The table lists the band gaps of 10 crystals that contain zinc, which we calculate with LAK in VASP. We relax the crystal structures with PBE before these calculations. Unlike the other columns, the mean atomic mass follows directly from the formula.

```json
[
  {"crystal": "ZnAu", "structure": "NiAs type", "band gap (eV)": 0.00, "mean atomic mass (u)": 131},
  {"crystal": "Zr2ZnPt", "structure": "P4mm", "band gap (eV)": 0.00, "mean atomic mass (u)": 111},
  {"crystal": "ZnSn3Se2S2", "structure": "I4/mmm", "band gap (eV)": 0.00, "mean atomic mass (u)": 80},
  {"crystal": "SrZn2", "structure": "cubic Laves", "band gap (eV)": 0.00, "mean atomic mass (u)": 73},
  {"crystal": "ZnSe", "structure": "P6_3mc", "band gap (eV)": 2.18, "mean atomic mass (u)": 72},
  {"crystal": "MnZn3", "structure": "P4/mmm", "band gap (eV)": 0.00, "mean atomic mass (u)": 63},
  {"crystal": "Zn3P2", "structure": "P4_2/nmc", "band gap (eV)": 0.98, "mean atomic mass (u)": 52},
  {"crystal": "Li2Zn2AsP", "structure": "R3m", "band gap (eV)": 1.87, "mean atomic mass (u)": 42},
  {"crystal": "Mg2Zn3Cd2O7", "structure": "R3m", "band gap (eV)": 0.52, "mean atomic mass (u)": 42},
  {"crystal": "MgZnO2", "structure": "Pm", "band gap (eV)": 2.35, "mean atomic mass (u)": 30}
]
```

With almost equal mean atomic mass, 73 u for SrZn2 and 72 u for ZnSe, the two crystals still differ clearly in band gap (0.00 eV and 2.18 eV). Sorting the rows by mean atomic mass shows that the band gap mostly drops along the way, so a higher mean atomic mass tends to mean a smaller band gap. The tendency does not hold for ZnSe and Mg2Zn3Cd2O7. Although ZnSe has the higher mean atomic mass of the two, 72 u against 42 u, its band gap of 2.18 eV is larger than the 0.52 eV of Mg2Zn3Cd2O7.

Calculations like these cannot tell whether every listed crystal can be made, and some exist only on paper.